Using VASP, I obtained the densities of 11 crystals of the Cu3Au type that contain sulfur at the PBE level. These calculated values are listed in the table. I obtained the mean atomic mass from the chemical formula alone, not from the calculations.

| crystal | density (g/cm³) | mean atomic mass (u) |
|---|---|---|
| Ca3S | 2.1 | 38.1 |
| Be3S | 2.3 | 14.8 |
| LiS3 | 2.7 | 25.8 |
| Si3S | 3.1 | 29.1 |
| CdS3 | 4.7 | 52.1 |
| EuS3 | 5.3 | 62.0 |
| Ge3S | 5.4 | 62.5 |
| Zn3S | 5.7 | 57.0 |
| Sn3S | 6.3 | 97.0 |
| Zr3S | 6.6 | 76.4 |
| Cd3S | 6.9 | 92.3 |

I observe a general tendency for the mean atomic mass to be higher in crystals whose density is higher, with some exceptions. This does not hold for LiS3 and Ca3S. Although LiS3 has the higher density (2.7 g/cm³ against 2.1 g/cm³), its mean atomic mass (25.8 u) is lower than that of Ca3S (38.1 u). Despite its heavier atoms, Ca3S has the lower density, because its atoms take up more room than those of LiS3 (30.71 Å³ against 16.03 Å³ per atom). The calculated density is lowest for Ca3S, with 2.1 g/cm³, and highest for Cd3S, with 6.9 g/cm³. The series Si3S 3.1 g/cm³, Ge3S 5.4 g/cm³, Sn3S 6.3 g/cm³ differs only in one element, taken down a group, and the density rises monotonically along it.